Calculated band gap, formation energy and effective electron mass of crystals that contain tin

Below are 15 crystals that contain tin with their band gap, formation energy and effective electron mass, as calculated in VASP with PBEsol. The mean atomic mass in the table comes straight from the formula, not from the calculations.

| crystal | structure | band gap (eV) | formation energy (eV/atom) | electron mass (mₑ) | mean atomic mass (u) |
|---|---|---|---|---|---|
| Tl2SnPbIBr5 | Pmmm | 0.5 | -0.7904 | 0.1 | 126.11 |
| HfSn5N8 | F-43m | 0.8 | -0.2301 | 0.1 | 63.15 |
| SnO2 | P4_2/nmc | 0.9 | -1.6335 | 0.1 | 50.24 |
| SrSnO3 | cubic perovskite | 1.3 | -2.3057 | 0.2 | 50.87 |
| MgSnO3 | P4mm | 1.3 | -1.8293 | 0.2 | 38.20 |
| SnAsO3 | Fm-3m | 0.5 | -1.0519 | 0.2 | 48.33 |
| SiGe2SnO8 | Cmmm | 1.8 | -1.9866 | 0.3 | 35.00 |
| BaSr3Zr2Sn2O12 | I4mm | 2.6 | -2.8496 | 0.3 | 50.60 |
| ZrHfSnPb3O9 | P3m1 | 3.0 | -2.2523 | 0.4 | 76.93 |
| Cs4GeSnBr12 | R-3m | 1.0 | -1.3556 | 0.4 | 93.43 |
| K4SnS4 | P-43m | 1.9 | -0.9609 | 0.4 | 44.82 |
| BaSrZrSnO6 | P4_2/m | 4.1 | -2.8758 | 0.5 | 53.09 |
| ZrHf2Si4SnO16 | P-4m2 | 3.3 | -3.0269 | 0.6 | 38.97 |
| PtSn3Se2S6 | R-3m | 0.5 | -0.4182 | 0.7 | 75.13 |
| CsRbSn2Pb2O7 | P3 | 2.8 | -1.4754 | 0.9 | 75.55 |

The mean band gap is 3.2 eV for the 4 crystals that contain zirconium and 1.2 eV for all other crystals in the table. On the whole, the band gap and the formation energy move in opposite directions: a larger band gap tends to come with a lower formation energy. CsRbSn2Pb2O7 and SrSnO3 go the other way. Although the band gap of CsRbSn2Pb2O7 (2.8 eV) is larger than that of SrSnO3 (1.3 eV), the formation energy of CsRbSn2Pb2O7 (-1.4754 eV/atom) is higher than that of SrSnO3 (-2.3057 eV/atom).

Measured band gaps are usually larger than those from PBEsol.